## Formation energy, density, mean nearest-neighbour distance and maximum atomic spin moment for crystals of space group P4mm

The table below lists the formation energy, density, mean nearest-neighbour distance and maximum atomic spin moment of 13 crystals of space group P4mm, calculated with rev-vdW-DF2 in VASP.

| crystal | formation energy (eV/atom) | density (g/cm³) | mean nearest-neighbour distance (Å) | max. spin moment of an atom (μB) |
|---|---|---|---|---|
| CuGe2Pb3O6 | -1.083 | 7.6 | 2.1612 | 0.078 |
| CuGe2Sn3O6 | -1.203 | 5.7 | 2.1183 | 0.090 |
| Zn2Cu3Ge3O8 | -0.917 | 5.0 | 1.9900 | 0.112 |
| CdCuGe2O4 | -0.880 | 6.2 | 2.0720 | 0.481 |
| Cr2PCl | -0.093 | 4.2 | 2.3357 | 0.500 |
| Fe2TeSe | -0.140 | 6.8 | 2.4304 | 1.745 |
| Mn2GePbO6 | -1.517 | 6.8 | 1.9303 | 2.609 |
| MnSbO3 | -1.462 | 6.1 | 1.9857 | 3.270 |
| Mn2SbCl | -0.040 | 5.0 | 2.4812 | 3.432 |
| MnGeO2 | -1.171 | 4.9 | 2.0005 | 3.455 |
| MnZnO2 | -1.211 | 5.3 | 1.9823 | 3.480 |
| ScFeO3 | -2.288 | 4.1 | 1.9363 | 3.658 |
| FeSbO3 | -1.336 | 5.9 | 1.9666 | 3.697 |

At -0.040 eV/atom, the formation energy of Mn2SbCl is the highest in the table, while ScFeO3 has the lowest, -2.288 eV/atom. On the whole, the mean nearest-neighbour distance follows the formation energy, with a higher formation energy usually accompanied by a larger mean nearest-neighbour distance. For Zn2Cu3Ge3O8 and CuGe2Sn3O6, the tendency is reversed. Although Zn2Cu3Ge3O8 has the higher formation energy (-0.917 eV/atom against -1.203 eV/atom), its mean nearest-neighbour distance of 1.9900 Å is smaller than that of CuGe2Sn3O6, 2.1183 Å. The 10 crystals that contain oxygen have a mean formation energy of -1.307 eV/atom, while the others average -0.091 eV/atom.